**Computed lattice parameter a and minimum direct gap across crystals with the half-Heusler structure that contain oxygen**

For this exercise we computed the lattice parameter a and minimum direct gap of 10 crystals with the half-Heusler structure that contain oxygen with r2SCAN, using VASP 6.6.1, and collected the results in the following table. The column with the mean atomic mass is derived from the formula and does not come from the calculations.

```json
[
  {"crystal": "YOF", "a (Å)": 5.383, "minimum direct gap (eV)": 6.4, "mean atomic mass (u)": 41},
  {"crystal": "KLiO", "a (Å)": 5.804, "minimum direct gap (eV)": 3.2, "mean atomic mass (u)": 21},
  {"crystal": "KNaO", "a (Å)": 6.010, "minimum direct gap (eV)": 2.6, "mean atomic mass (u)": 26},
  {"crystal": "CsRbO", "a (Å)": 6.984, "minimum direct gap (eV)": 2.4, "mean atomic mass (u)": 78},
  {"crystal": "ZrSO", "a (Å)": 5.758, "minimum direct gap (eV)": 1.9, "mean atomic mass (u)": 46},
  {"crystal": "ZrSeO", "a (Å)": 5.967, "minimum direct gap (eV)": 1.6, "mean atomic mass (u)": 62},
  {"crystal": "CeSO", "a (Å)": 6.078, "minimum direct gap (eV)": 1.4, "mean atomic mass (u)": 63},
  {"crystal": "CeSeO", "a (Å)": 6.290, "minimum direct gap (eV)": 1.2, "mean atomic mass (u)": 78},
  {"crystal": "ZrTeO", "a (Å)": 6.364, "minimum direct gap (eV)": 1.2, "mean atomic mass (u)": 78},
  {"crystal": "CeTeO", "a (Å)": 6.704, "minimum direct gap (eV)": 0.9, "mean atomic mass (u)": 95}
]
```

Crystals with a higher mean atomic mass tend to have a larger lattice parameter a as well. Not every pair follows the trend. Compare YOF and KLiO: the mean atomic mass is 41 u for YOF and 21 u for KLiO, while the lattice parameter a is 5.383 Å and 5.804 Å, so here the lattice parameter a is smaller for the crystal whose mean atomic mass is higher.

Likewise, the lattice parameter a of ZrSO, 5.758 Å, is smaller than that of KNaO, 6.010 Å, even though the mean atomic mass of ZrSO is higher (46 u versus 26 u). The lattice parameter a is largest for CsRbO, at 6.984 Å, and smallest for YOF, at 5.383 Å.